The table lists the calculated elastic constant C12 and minimum optical phonon frequency of 8 crystals of space group P4/mmm. All values were obtained with PET-OMat-S in UPET.

```
crystal     C12 (GPa)  min. optical phonon at Γ (cm⁻¹)
Zn2NiPd           155                            137.3
CaSm                4                            106.5
Ti2CuRh           161                            103.9
TaRu6W            216                            103.1
La2MnAlO6         112                             57.8
YCoPb5             54                             16.2
HfNbRu4Si4        138                            -28.6
Ca2TiCoO6          90                           -180.8
```

The minimum optical phonon frequency ranges from -180.8 cm⁻¹ for Ca2TiCoO6 to 137.3 cm⁻¹ for Zn2NiPd. A systematic dependence of the elastic constant C12 on the minimum optical phonon frequency cannot be identified from these data. Negative entries in the phonon frequency table correspond to imaginary frequencies. A structure with such frequencies is not stable in this form.